### Films that contain silicon and their calculated electron affinity, band gap and ionisation energy

The table below lists the electron affinity, band gap and ionisation energy of 9 films that contain silicon, all calculated with r2SCAN+rVV10 in VASP 6.6.1. These calculations start from structures relaxed with PBE, not with the method used for the properties themselves.

| crystal | crystal structure | film | electron affinity (eV) | band gap (eV) | ionisation energy (eV) |
|---|---|---|---|---|---|
| MgSiP2(010) | Pna2_1 | 4.0 Å | 4.26 | 1.893 | 6.15 |
| SiGe3(10-10) | P6_3mc | 3.5 Å, H-capped | 3.19 | 1.893 | 5.09 |
| MgSiO3(0001) | R-3 | 9.1 Å | 0.80 | 4.696 | 5.49 |
| SiSn(0001) | P-6m2 | 7.0 Å, H-capped | 4.08 | 0.636 | 4.72 |
| SiO2(0001) | P3_121 | 11.0 Å | 4.57 | 4.162 | 8.73 |
| SiC(10-10) | P6_3mc | 10.7 Å, H-capped | 2.27 | 2.927 | 5.20 |
| SnSiO4(010) | Cmmm | 6.5 Å | 5.90 | 1.996 | 7.90 |
| Si15Sb2N18(0001) | – | 7 Å, Sb at the surface | 3.74 | 1.699 | 5.44 |
| Si3Pb2C5(100) | C2 | 15.0 Å | 3.12 | 1.052 | 4.17 |

Of the crystals listed, SiO2(0001) has the highest ionisation energy, 8.73 eV, and Si3Pb2C5(100) the lowest, 4.17 eV. As a rule, though not always, a crystal with a higher ionisation energy also has a larger band gap. MgSiP2(010) and SiC(10-10) go against this trend. MgSiP2(010) has the higher ionisation energy of the two (6.15 eV against 5.20 eV), yet its band gap, 1.893 eV, is smaller than that of SiC(10-10), 2.927 eV. Another case of this kind is SnSiO4(010) compared with MgSiO3(0001). Although the ionisation energy of SnSiO4(010) (7.90 eV) is higher than that of MgSiO3(0001) (5.49 eV), the band gap of SnSiO4(010) (1.996 eV) is smaller than that of MgSiO3(0001) (4.696 eV). Taking the 3 crystals that contain oxygen as one group and the rest as another, the mean ionisation energy comes to 7.37 eV and 5.13 eV.